**A table of band gap and formation energy for crystals that contain oxygen**

Using CP2K 2026.2 with LDA, the band gap and formation energy of 11 crystals that contain oxygen were calculated, and they are listed in the following table. The mean atomic mass was not calculated with the method above. It follows from the chemical formula.

```
crystal     structure  band gap (eV)  mean atomic mass (u)  formation energy (eV/atom)
InCu3O2          Cmce           0.00                 56.24                       −0.51
Cd2SiO4        I4/mmm           0.46                 45.27                       −1.80
MgTiO3             Cm           2.58                 24.03                       −3.13
Ga4O3          P2_1/m           0.00                 46.70                       −1.24
SnCO4          P4/nbm           0.00                 32.45                       −1.23
LaAl2BiO6    P4_2/mcm           2.73                 49.78                       −2.96
La3Ti2N3O4      I-4m2           0.86                 51.54                       −2.85
CaCo2O4          Cmcm           0.00                 31.71                       −1.82
Zr5C2O3          R-3m           0.00                 52.81                       −2.10
SnSiO4             C2           3.19                 35.13                       −2.19
ZrO2        CdI2 type           3.84                 41.07                       −3.51
```

Among these crystals, the formation energy is highest for InCu3O2 (−0.51 eV/atom) and lowest for ZrO2 (−3.51 eV/atom). The formation energy and the band gap tend to move in opposite directions: a higher formation energy usually goes with a smaller band gap. Cd2SiO4 goes against this tendency: its formation energy is higher than that of Zr5C2O3 (−1.80 eV/atom against −2.10 eV/atom), yet its band gap is larger (0.46 eV against 0.00 eV). SnSiO4 and MgTiO3 form another exception: SnSiO4 has the higher formation energy (−2.19 eV/atom against −3.13 eV/atom), but its band gap of 3.19 eV is larger than the 2.58 eV of MgTiO3.